**Results for crystals of space group Pmmm: density, bulk modulus and lattice parameter a**

The table below lists the density, bulk modulus and lattice parameter a of 9 crystals of space group Pmmm, calculated with PBEsol in CP2K.

```
crystal,density (g/cm³),bulk modulus (GPa),a (Å)
Pb4Te3Se,7.98,45.23,4.558
Pb4Te2SeS,7.80,46.98,4.478
Pb4TeSeS2,7.68,50.99,4.378
Pb4SeS3,7.56,55.56,4.272
Ti2TaVSi4,6.44,162.06,3.507
Si2GeSnO8,5.44,222.07,2.907
TaAlB4,7.98,248.93,3.027
NbCoIrRu,13.53,302.07,3.775
TaCoIrRu,16.28,312.71,3.762
```

The bulk modulus and the lattice parameter a show a broad tendency to run in opposite directions. Crystals with a higher bulk modulus mostly have a smaller lattice parameter a. A counterexample is provided by TaCoIrRu and Si2GeSnO8. The former has the higher bulk modulus, 312.71 GPa as opposed to 222.07 GPa, but the larger lattice parameter a, 3.762 Å as opposed to 2.907 Å. Among the entries, TaCoIrRu has the highest bulk modulus, at 312.71 GPa, and Pb4Te3Se has the lowest bulk modulus, at 45.23 GPa. A comparison of group means shows that the 4 crystals that contain lead average 49.69 GPa in bulk modulus, and the others 249.57 GPa.